**Single layers: energy above the bulk and mean nearest-neighbour distance**

For 9 single layers, the table gives the energy above the bulk and mean nearest-neighbour distance. The calculations used PET-OMat-S+D3(BJ) as implemented in UPET 0.3.1.

```
crystal,energy above the bulk (J/m²),mean nearest-neighbour distance (Å)
In4TeSe2S,0.30,2.6464
ScBiTe2S,0.59,2.8743
Ga4TeSe2S,0.29,2.4558
GeSn2Se6,0.37,2.6489
InSbS,0.39,2.6357
InCuTe2,0.48,2.7965
MgCl2,0.20,2.5067
Ga2AgSbS5,0.30,2.3943
ZrNCl,0.29,2.3367
```

There is a tendency for the mean nearest-neighbour distance to increase with the energy above the bulk. Ga2AgSbS5 and MgCl2 go against this tendency. The energy above the bulk of Ga2AgSbS5 is higher (0.30 J/m² against 0.20 J/m²), yet its mean nearest-neighbour distance is smaller (2.3943 Å against 2.5067 Å). Of all entries, ScBiTe2S has the largest mean nearest-neighbour distance (2.8743 Å). ZrNCl has the smallest (2.3367 Å).